### Comparing band gaps in crystals of space group Pnma that contain oxygen

The table below collects the band gaps for 13 crystals of space group Pnma that contain oxygen, computed with PBE in CP2K 2026.2. For the structures, we used ones already relaxed with PBEsol, a separate method from the one used here. Unlike the other columns, the mean atomic mass follows from the formula alone. Band gaps from PBE usually come out smaller than measured ones.

| crystal | band gap (eV) | mean atomic mass (u) |
|---|---|---|
| SrRuO3 | 0.000 | 47.3 |
| LaLuO3 | 4.665 | 72.4 |
| GaHO2 | 3.639 | 25.7 |
| ScAlO3 | 4.653 | 24.0 |
| Sc2SnO5 | 3.148 | 36.1 |
| LiNbO3 | 2.580 | 29.6 |
| TiO2 | 3.142 | 26.6 |
| LiTaO3 | 2.658 | 47.2 |
| HfPbO3 | 2.670 | 86.7 |
| LiMnPO4 | 2.303 | 22.4 |
| Ca2SiO4 | 4.337 | 24.6 |
| WAsO5 | 0.000 | 48.4 |
| VInO3 | 0.000 | 42.8 |

Here the mean atomic mass doesn't say much about the band gap, and the two don't line up in any clear way. A pair worth pointing out is SrRuO3 and LiTaO3, whose mean atomic mass is nearly equal at 47.3 u and 47.2 u while their band gap clearly isn't, at 0.000 eV and 2.658 eV.